**Calculated minimum direct gap, elastic constant C33 and Young's modulus for crystals that contain oxygen**

The table gives calculated minimum direct gap, elastic constant C33 and Young's modulus for 10 crystals that contain oxygen. The calculations were done in SIESTA 5.4.2 at the RPBE level.

```
crystal    structure  minimum direct gap (eV)  C33 (GPa)  Young's modulus (GPa)
TaNbAg2O6         R3                     2.25      197.1                   89.3
In2O3           R-3c                     0.85      178.3                  145.0
ScInO3           R32                     2.80      205.2                  164.3
LaSc3O6           R3                     4.22      186.2                  170.3
Sc3AlO6           R3                     4.39      246.9                  216.0
ZrO2        P4_2/mnm                     3.45      412.1                  235.2
ScAlO3           R3c                     4.73      242.4                  247.1
Na2TaNbO6     P4/mmm                     1.89      408.1                  266.6
Al2O3           R-3c                     5.71      452.8                  360.4
SiO2          rutile                     4.67      664.1                  471.4
```

When we compare the Young's modulus with the elastic constant C33, we see that a higher Young's modulus usually comes with a higher elastic constant C33. In2O3 and TaNbAg2O6 depart from this pattern. The Young's modulus is higher for In2O3 (145.0 GPa) than for TaNbAg2O6 (89.3 GPa), yet the elastic constant C33 of In2O3, at 178.3 GPa, is lower than the 197.1 GPa found for TaNbAg2O6. For the 4 crystals in the table that contain scandium, the mean elastic constant C33 comes to 220.2 GPa. For all the others it is 385.4 GPa. Of all the crystals in the table, SiO2 has the highest elastic constant C33 (664.1 GPa) and In2O3 the lowest (178.3 GPa).